The table lists density of states near the Fermi level and net spin moment per atom for 13 crystals that contain iron, calculated with PBE in VASP. Structures had been relaxed with PBEsol before these calculations. The mean atomic mass follows directly from the composition and was not calculated.

| crystal | mean atomic mass (u) | DOS within 0.2 eV of the Fermi level (states/eV per atom) | net moment per atom (μB) |
|---|---|---|---|
| FeCo (Cmmm) | 57 | 0.862 | 2.16 |
| Fe5CoNiPt (P4/mmm) | 74 | 0.966 | 1.92 |
| MnFe3Ni2Pt2 (Pmmm) | 91 | 1.004 | 1.72 |
| Fe3CoAu2 (P3m1) | 103 | 1.243 | 1.62 |
| Fe2Ni3Pt3 (Pmm2) | 109 | 0.834 | 1.17 |
| AlFe2Cu (Pmmm) | 51 | 0.557 | 1.08 |
| Fe2Ni2N (Cmmm) | 49 | 1.031 | 0.98 |
| Ga2FeS4 (P-42m) | 46 | 0.223 | 0.57 |
| AlFe (CsCl type) | 41 | 1.085 | 0.33 |
| CsFe2As2 (I4/mmm) | 79 | 0.787 | 0.33 |
| Sr2TiFeO6 (P4/mmm) | 37 | 0.187 | 0.33 |
| Ca2TaFeO6 (P4/mmm) | 41 | 0.289 | 0.26 |
| TaFeGe2O6 (P4/mmm) | 48 | 0.434 | 0.24 |

Crystals with a larger net spin moment per atom mostly have a higher mean atomic mass as well. An exception: FeCo has a larger net spin moment per atom than Fe2Ni3Pt3 (2.16 μB against 1.17 μB), while its mean atomic mass is lower (57 u against 109 u). AlFe2Cu is also an exception. Its net spin moment per atom is larger than that of CsFe2As2 (1.08 μB against 0.33 μB), yet its mean atomic mass is lower (51 u against 79 u).